### Crystals of three elements: calculated minimum direct gaps

For 9 crystals of three elements, the minimum direct gaps were obtained from HSEsol calculations in VASP and are collected in the following table. The crystal structures had been relaxed beforehand with r2SCAN. The values of the mean atomic mass follow from the formula of each crystal and are not computed quantities.

```
crystal                mean atomic mass (u)  minimum direct gap (eV)
MgMnO2 (P2_1/m)                        27.8                      3.7
LaLuO3 (P3m1)                          72.4                      5.3
Hf2N2O (C2/m)                          80.2                      3.3
MgZn4S5 (R3m)                          44.6                      3.4
TiGaAu (half-Heusler)                 104.9                      1.4
InCuTe2 (I-42d)                       108.4                      0.8
PbTiO3 (I4/m)                          60.6                      3.4
ZnSnO3 (R-3)                           46.4                      3.3
Ba2AgSb (Heusler)                     126.1                      0.9
```

In most cases, the mean atomic mass is lower where the minimum direct gap is larger. A deviation is observed for LaLuO3 compared with MgZn4S5. Its minimum direct gap is larger (5.3 eV against 3.4 eV), but its mean atomic mass (72.4 u) is higher than that of MgZn4S5 (44.6 u). Averaged over the 5 crystals that contain oxygen, the minimum direct gap is 3.8 eV. For the rest of the table, the average is 1.6 eV.